This page collects the density, elastic constant C11 and mean nearest-neighbour distance of 6 crystals that contain silicon, as calculated with WC in GPAW. The column for mean atomic mass is derived from the formula alone and is not a calculated result.

| crystal | mean atomic mass (u) | density (g/cm³) | C11 (GPa) | mean nearest-neighbour distance (Å) |
|---|---|---|---|---|
| TiSiO4 (F-43m) | 23 | 1.867 | 138.57 | 1.6608 |
| ZrSiO4 (F-43m) | 31 | 2.172 | 123.97 | 1.6858 |
| Si3Ge (P-4m2) | 39 | 3.140 | 174.48 | 2.3704 |
| SiGe (zinc blende) | 50 | 3.901 | 137.75 | 2.4057 |
| SiSn (zinc blende) | 73 | 4.526 | 98.65 | 2.5958 |
| Mg2Si (antifluorite) | 26 | 2.007 | 118.85 | 2.7414 |

The elastic constant C11 ranges from 98.65 GPa for SiSn up to 174.48 GPa for Si3Ge. On the whole, crystals with a larger mean nearest-neighbour distance have a lower elastic constant C11, though the trend is not strict. One exception is Si3Ge against TiSiO4: Si3Ge has the larger mean nearest-neighbour distance (2.3704 Å against 1.6608 Å), yet its elastic constant C11 is higher, at 174.48 GPa compared with 138.57 GPa.